# The density, mean nearest-neighbour distance and formation energy of crystals that contain cadmium from calculation

Below are the density, mean nearest-neighbour distance and formation energy of 8 crystals that contain cadmium. They were calculated, not measured. The method was PET-OMat-S, and the program was UPET 0.3.1.

\begin{tabular}{lrrrr}
\hline
crystal & structure & density (g/cm³) & mean nearest-neighbour distance (Å) & formation energy (eV/atom) \\
\hline
Cd4Hg4Te7Se & P3m1 & 6.451 & 2.8211 & -0.318 \\
Cd6Se5S & C2/m & 6.548 & 2.8143 & -0.484 \\
Cd3Pb3Se4S2 & P4mm & 7.072 & 2.8062 & -0.485 \\
Cd2Pb2SeS3 & P3m1 & 5.318 & 2.6933 & -0.503 \\
ZnCdFeNi & Pmm2 & 8.427 & 2.6114 & 0.158 \\
Cd2SeS & Pmc2\_1 & 4.981 & 2.6027 & -0.633 \\
Zn2CdSe3 & I2\_12\_12\_1 & 5.794 & 2.5533 & -0.528 \\
Al2CdS4 & I-4 & 3.001 & 2.3158 & -0.984 \\
\hline
\end{tabular}

The formation energy ranges from −0.984 eV/atom for Al2CdS4 to 0.158 eV/atom for ZnCdFeNi. Where the formation energy is higher, the density is mostly higher too. Compare Cd4Hg4Te7Se with Cd3Pb3Se4S2. Cd4Hg4Te7Se has the higher formation energy of the two, −0.318 eV/atom against −0.485 eV/atom. Its density is still lower, 6.451 g/cm³ against 7.072 g/cm³. This pair is an exception.